Calculations with LDA in CP2K gave the formation energy, mean nearest-neighbour distance and density of 11 crystals of space group P4/nmm, which are listed in the table.

```
crystal	formation energy (eV/atom)	mean nearest-neighbour distance (Å)	density (g/cm³)
NaAlSi	-0.09	2.7086	2.2
ZnSnO2	-1.30	2.0449	6.3
CoNiSi4	-0.48	2.2722	5.2
CuSnO2	-0.97	1.9946	6.4
Zn2SeS	-0.53	2.4756	6.0
LaZnSb2	-0.66	2.9798	7.5
CoS	-0.60	2.1413	5.2
BiOF	-1.87	2.4124	9.6
TiAg	-0.11	2.7973	8.0
CsRbSnI6	-1.27	3.1082	5.0
FeTe	0.03	2.5426	7.3
```

BiOF had the highest density, at 9.6 g/cm³, and NaAlSi the lowest, at 2.2 g/cm³. No clear relation between the density and the formation energy appeared in this table.